The table lists minimum direct gap and volume per atom for 8 crystals of two elements. All values were calculated with LDA in VASP.

```
crystal               minimum direct gap (eV)  volume per atom (Å³)
Li2Se (antifluorite)                      3.5                  16.8
CO2 (P4_12_12)                            6.6                   7.3
GeTe (rock salt)                          0.2                  25.3
CuI (P3m1)                                1.6                  24.5
MgH2 (Imma)                               2.6                  16.2
ZnS (R3m)                                 2.2                  18.7
HfO2 (rutile)                             3.9                  12.1
NaI (CsCl type)                           2.4                  30.0
```

As a rule, where the minimum direct gap is larger, the volume per atom is smaller. The tendency does not always hold. For NaI, the minimum direct gap is larger than for CuI (2.4 eV against 1.6 eV), and still its volume per atom is larger (30.0 Å³ against 24.5 Å³).